**Computed work function and surface energy of films that contain titanium**

Calculated work function and surface energy for 11 films that contain titanium are given in the table. The calculations used PBEsol as implemented in the unnamed plane-wave code.

| crystal | crystal structure | film | work function (eV) | surface energy (J/m²) |
|---|---|---|---|---|
| TiSiGe(001) | C2/c | 8.6 Å | 3.88 | 1.9 |
| TiNb2Mo3(110) | P4/mmm | 9.0 Å | 4.56 | 2.6 |
| HfTiSiGe(010) | Pm | 9.2 Å | 3.86 | 1.8 |
| TiSb2(101) | I4/mcm | 8.7 Å | 4.16 | 1.1 |
| TiB2(10-11) | P6/mmm | 12.1 Å | 4.61 | 3.5 |
| Ti3In3Ir2(10-10) | P-62m | 6.3 Å | 4.36 | 2.1 |
| ZrTi5N6(100) | C2/m | 19.2 Å | 3.04 | 1.8 |
| TiAlRu2(110) | Heusler | 17.0 Å | 4.71 | 2.5 |
| TiTaNb2C4(110) | P4mm | 8.8 Å | 3.69 | 1.7 |
| Ti3Ga(0001) | P6_3/mmc | 16.1 Å | 4.18 | 2.2 |
| ZrTiSn2(100) | Pmn2_1 | 8.5 Å | 3.94 | 1.3 |

At the upper end of the work function values is TiAlRu2(110) with 4.71 eV. At the lower end is ZrTi5N6(100) with 3.04 eV. As a rule, though not without exceptions, a higher surface energy goes together with a larger work function in this table. One departure from the trend: ZrTi5N6(100) has a higher surface energy than TiSb2(101) (1.8 J/m² versus 1.1 J/m²), while its work function is smaller (3.04 eV versus 4.16 eV). Likewise, HfTiSiGe(010) has a higher surface energy than ZrTiSn2(100) (1.8 J/m² compared with 1.3 J/m²), while the work function of HfTiSiGe(010), 3.86 eV, is smaller than the 3.94 eV found for ZrTiSn2(100).